Listed below are the band gap, formation energy and mean nearest-neighbour distance of 16 crystals of space group Cm. All values were obtained from LAK calculations in VASP.

| crystal | band gap (eV) | formation energy (eV/atom) | mean nearest-neighbour distance (Å) |
|---|---|---|---|
| YScIn2N4 | 1.785 | -0.95 | 2.315 |
| Ti2SnPb3O9 | 2.882 | -2.33 | 2.050 |
| Al5Sb4As | 1.540 | -0.29 | 2.626 |
| Zr3GeSn2 | 0.000 | -0.37 | 2.862 |
| Mg2TeS | 2.646 | -1.27 | 2.557 |
| SiGe2Sn3 | 0.000 | 0.11 | 2.584 |
| In4As3P | 0.499 | -0.45 | 2.644 |
| In2SbAs | 0.000 | -0.36 | 2.755 |
| HfW2MoSi5 | 0.000 | -0.14 | 2.597 |
| CsSrBr3 | 4.793 | -2.41 | 3.195 |
| Ga4As3P | 1.302 | -0.49 | 2.446 |
| Al4As3P | 2.355 | -0.61 | 2.435 |
| AlGa3B2N6 | 3.427 | -0.73 | 1.709 |
| Si3Ge5 | 0.683 | 0.05 | 2.430 |
| Mg4Te3S | 2.552 | -1.10 | 2.644 |
| Lu2NbAlO7 | 4.276 | -3.46 | 1.891 |

The highest formation energy in the table is found for SiGe2Sn3, with 0.11 eV/atom. The lowest formation energy is that of Lu2NbAlO7, with -3.46 eV/atom. The band gap tends to decrease as the formation energy increases: crystals whose formation energy is higher mostly have a smaller band gap. One deviation concerns Si3Ge5 and Zr3GeSn2: with 0.05 eV/atom against -0.37 eV/atom, Si3Ge5 has the higher formation energy, yet its band gap, 0.683 eV, is larger than the 0.000 eV of Zr3GeSn2. Along Al4As3P -0.61 eV/atom, Ga4As3P -0.49 eV/atom, In4As3P -0.45 eV/atom, where only one element changes, going down its group, the formation energy increases monotonically. Grouping the table by whether the crystals contain silicon gives a mean formation energy of 0.01 eV/atom for those 3 crystals and -1.14 eV/atom for the others. It cannot be concluded from these calculations that all of the crystals can be made. Some have not been realized outside computation.